For 7 films that contain sulfur, the maximum atomic spin moment, surface energy and work function were calculated with PBE using VASP, and the results are given in the table.

```
crystal        crystal structure    film  max. spin moment of an atom (μB)  surface energy (J/m²)  work function (eV)
HoS(110)               rock salt   3.9 Å                               3.3                  0.914                 2.4
TiCrS2(10-10)              P-3m1  11.7 Å                               3.3                  0.625                 4.5
CrAgS2(11-20)                R3m   5.3 Å                               3.0                  0.616                 5.1
TiFeS2(10-10)              P-3m1   8.7 Å                               2.6                  0.614                 4.6
KMnS2(001)                  C2/c   9.7 Å                               3.0                  0.539                 4.5
EuS(001)               rock salt  11.7 Å                               6.6                  0.470                 2.5
NaCr2S4(110)                P2/m   6.0 Å                               2.5                  0.403                 4.8
```

Across the table, a larger maximum atomic spin moment mostly coincides with a smaller work function. One deviation is seen for CrAgS2(11-20) compared with TiFeS2(10-10): the maximum atomic spin moment is larger for CrAgS2(11-20) (3.0 μB) than for TiFeS2(10-10) (2.6 μB), whereas the work function of CrAgS2(11-20) (5.1 eV) is larger than that of TiFeS2(10-10) (4.6 eV).